Below are the bulk modulus, elastic constant C11 and minimum optical phonon frequency of 9 crystals of space group R-3m. Every value was computed with MACE-MPA-0 using MACE 0.3.16.

```json
[
  {"crystal": "Y2ScAlN4", "bulk modulus (GPa)": 185.78, "C11 (GPa)": 338.11, "min. optical phonon at Γ (cm⁻¹)": 99.92},
  {"crystal": "NaPd2O3", "bulk modulus (GPa)": 49.51, "C11 (GPa)": 109.31, "min. optical phonon at Γ (cm⁻¹)": 95.02},
  {"crystal": "ThB2C", "bulk modulus (GPa)": 193.98, "C11 (GPa)": 373.49, "min. optical phonon at Γ (cm⁻¹)": 81.39},
  {"crystal": "Hf4MoN5", "bulk modulus (GPa)": 270.78, "C11 (GPa)": 420.32, "min. optical phonon at Γ (cm⁻¹)": 70.67},
  {"crystal": "Mg4Zn3O7", "bulk modulus (GPa)": 159.69, "C11 (GPa)": 290.65, "min. optical phonon at Γ (cm⁻¹)": 66.52},
  {"crystal": "Hf3V2N5", "bulk modulus (GPa)": 241.01, "C11 (GPa)": 398.96, "min. optical phonon at Γ (cm⁻¹)": 66.14},
  {"crystal": "Lu4MgZnPd2", "bulk modulus (GPa)": 77.13, "C11 (GPa)": 117.20, "min. optical phonon at Γ (cm⁻¹)": 46.24},
  {"crystal": "TaNb3C2N2", "bulk modulus (GPa)": 339.75, "C11 (GPa)": 498.09, "min. optical phonon at Γ (cm⁻¹)": 20.86},
  {"crystal": "Zr2HfSiO8", "bulk modulus (GPa)": 233.09, "C11 (GPa)": 311.55, "min. optical phonon at Γ (cm⁻¹)": -298.03}
]
```

- Of all the entries, TaNb3C2N2 comes out with the highest elastic constant C11 (498.09 GPa) and NaPd2O3 with the lowest elastic constant C11 (109.31 GPa).
- The elastic constant C11 and the bulk modulus go roughly together in this table, in that a higher elastic constant C11 usually comes with a higher bulk modulus.
- Comparing Y2ScAlN4 and Zr2HfSiO8 shows an exception. The elastic constant C11 is higher for Y2ScAlN4 (338.11 GPa) than for Zr2HfSiO8 (311.55 GPa). The bulk modulus, however, is lower for Y2ScAlN4 (185.78 GPa) than for Zr2HfSiO8 (233.09 GPa).
- Taking only the 4 crystals that contain nitrogen, the mean elastic constant C11 is 413.87 GPa. For the others it is 240.44 GPa.

In the table below, any negative phonon frequency should be read as an imaginary one. Such a mode shows that the structure is not stable as it stands.